## Calculated mean nearest-neighbour distance and lattice parameter c of crystals of space group I4/mmm that contain arsenic

For 10 crystals of space group I4/mmm that contain arsenic, I ran LDA calculations in VASP and collected the mean nearest-neighbour distance and lattice parameter c in the table below.

| crystal | mean nearest-neighbour distance (Å) | c (Å) |
|---|---|---|
| BaRh2As2 | 2.6087 | 12.724 |
| SrPd2As2 | 2.6687 | 10.142 |
| WAs2 | 2.6387 | 10.985 |
| LaPd2As2 | 2.6533 | 10.315 |
| NbAs2 | 2.7362 | 8.438 |
| TaAs2 | 2.7422 | 8.450 |
| BaFe2As2 | 2.4860 | 12.276 |
| Li2As2C | 2.1054 | 10.039 |
| MoAs2 | 2.7212 | 8.369 |
| BaRu2As2 | 2.6002 | 11.937 |

There is a tendency for the mean nearest-neighbour distance to be smaller where the lattice parameter c is larger. BaRh2As2 has a larger lattice parameter c than Li2As2C (12.724 Å vs. 10.039 Å), yet the mean nearest-neighbour distance of BaRh2As2 is larger: 2.6087 Å vs. 2.1054 Å.

SrPd2As2 and Li2As2C have nearly the same lattice parameter c (10.142 Å and 10.039 Å), but clearly different mean nearest-neighbour distances: 2.6687 Å and 2.1054 Å. The 3 crystals that contain barium have a mean lattice parameter c of 12.312 Å, against 9.534 Å for the rest. Of all entries, BaRh2As2 has the largest lattice parameter c (12.724 Å), while the lattice parameter c of MoAs2 is smallest (8.369 Å).